## Formation energy and maximum atomic spin moment computed for crystals that contain manganese

Calculations with PBEsol in VASP yielded the formation energy and maximum atomic spin moment of 11 crystals that contain manganese, which are listed below.

| crystal | structure | formation energy (eV/atom) | max. spin moment of an atom (μB) |
|---|---|---|---|
| Ba3VMnO8 | R3m | -2.66 | 1.575 |
| ZrMn6Al3As3 | P-6m2 | -0.36 | 1.990 |
| Mn3Fe13 | P4/mmm | 0.04 | 2.224 |
| Mn2FeCo3P3 | Amm2 | -0.68 | 2.654 |
| Y2MnCoPb2 | P-4m2 | -0.19 | 3.337 |
| MnNiSeS | R3m | -0.32 | 3.370 |
| MnSbO3 | P6_3/mmc | -1.36 | 3.599 |
| MnCu4Sn | R3m | 0.05 | 3.832 |
| Mn3Zn2O5 | I4/mmm | -1.27 | 4.259 |
| MnZn4Se5 | R3m | -0.57 | 4.262 |
| Mn2TeSe | R3m | 0.00 | 4.281 |

A comparison of the formation energy with the maximum atomic spin moment reveals no clear trend for the crystals listed. The largest maximum atomic spin moment in the table is that of Mn2TeSe, at 4.281 μB, whereas Ba3VMnO8, at 1.575 μB, has the smallest.